### Table of effective electron mass, lattice parameter c and minimum optical phonon frequency for crystals of space group R3

The following table gives the effective electron mass, lattice parameter c and minimum optical phonon frequency of 7 crystals of space group R3. The values are results of r2SCAN+D3(BJ) calculations carried out in the unnamed code.

```
crystal     electron mass (mₑ)    c (Å)  min. optical phonon at Γ (cm⁻¹)
Zn2SiGeSe6                 0.1  18.6856                            61.31
Sn3SeS5                    0.4  18.0461                            73.46
Hf3SeS5                    0.6  17.8711                            57.55
ScGaIn2O6                  0.3  14.1865                           141.54
Sc2GaInO6                  0.4  14.1173                           157.07
Mg2HfSiO6                  0.8  13.4046                           188.03
YAl3O6                     0.5  13.1320                           165.87
```

The minimum optical phonon frequency ranges from 57.55 cm⁻¹ for Hf3SeS5 to 188.03 cm⁻¹ for Mg2HfSiO6. Sorting the table by minimum optical phonon frequency shows the lattice parameter c decreasing for the most part. Zn2SiGeSe6 and Hf3SeS5 do not fit the pattern. With 61.31 cm⁻¹, Zn2SiGeSe6 has a higher minimum optical phonon frequency than Hf3SeS5 with 57.55 cm⁻¹, yet the lattice parameter c of Zn2SiGeSe6 (18.6856 Å) is larger than that of Hf3SeS5 (17.8711 Å). Averaged over the 3 crystals that contain selenium, the minimum optical phonon frequency is 64.11 cm⁻¹, against 163.13 cm⁻¹ for the others.